## A survey of shear modulus, formation energy and bulk modulus in crystals of space group Pmma

All entries in the table below, the shear modulus, formation energy and bulk modulus of 10 crystals of space group Pmma, are results of calculations with PET-OMat-S performed in UPET 0.3.1.

```
crystal   shear modulus (GPa)  formation energy (eV/atom)  bulk modulus (GPa)
SiSn                     29.6                       0.160                  52
Fe3Co                    89.2                      −0.037                 156
CuAuSn2                  22.2                      −0.099                  72
CoAuSn2                  34.1                      −0.113                  90
RhW                     133.7                      −0.176                 274
Ni3AuSn4                 32.5                      −0.220                  99
TiNbCo4                 104.7                      −0.233                 195
RhIrW2                  150.6                      −0.246                 295
AgHgSCl                   5.9                      −0.416                  24
Pd2SiGe                  39.9                      −0.426                 135
```

The shear modulus is highest for RhIrW2 (150.6 GPa) and lowest for AgHgSCl (5.9 GPa). Crystals with a higher shear modulus mostly show a higher bulk modulus too, even if a few do not follow this pattern. One exception is SiSn: its shear modulus of 29.6 GPa is higher than that of CuAuSn2 (22.2 GPa), but its bulk modulus, 52 GPa, is lower than the 72 GPa of CuAuSn2. Averaged over the 4 crystals that contain tin, the shear modulus is 29.6 GPa, compared with 87.3 GPa for the remaining ones.